Table of formation energy, effective electron mass and minimum direct gap for crystals of space group Cm

This table holds 11 crystals of space group Cm. For each one it gives the formation energy, effective electron mass and minimum direct gap, as calculated with r2SCAN in VASP.

\begin{tabular}{lrrr}
\hline
crystal & formation energy (eV/atom) & electron mass (mₑ) & minimum direct gap (eV) \\
\hline
Cd2Pb3Te3Se2 & -0.46 & 0.66 & 1.456 \\
GaIn4BP6 & -0.22 & 0.18 & 0.726 \\
In2B3P2N3 & -0.15 & 0.49 & 1.058 \\
Zn5Te4Se & -0.61 & 0.12 & 1.640 \\
Zn2BeHg3S6 & -0.54 & 0.13 & 0.907 \\
MgZnTe2 & -0.80 & 0.17 & 2.330 \\
Al3Ga4As7 & -0.53 & 0.09 & 1.576 \\
AlGaIn2Sb3As & -0.28 & 0.04 & 0.383 \\
Mg4TeSeS2 & -1.42 & 0.27 & 2.588 \\
Ga3InN4 & -0.49 & 0.14 & 1.389 \\
Mg3SeS2 & -1.59 & 0.26 & 3.682 \\
\hline
\end{tabular}

Crystals with a larger minimum direct gap mostly have a lower formation energy. There are exceptions. Zn2BeHg3S6 and Cd2Pb3Te3Se2 are a counterexample. With 1.456 eV against 0.907 eV, Cd2Pb3Te3Se2 has the larger minimum direct gap. But its formation energy is higher: -0.46 eV/atom, against -0.54 eV/atom for Zn2BeHg3S6. The mean formation energy is -1.27 eV/atom for the 3 crystals that contain magnesium, and -0.41 eV/atom for the rest. In2B3P2N3 has the highest formation energy in the table, -0.15 eV/atom. Mg3SeS2 has the lowest, -1.59 eV/atom.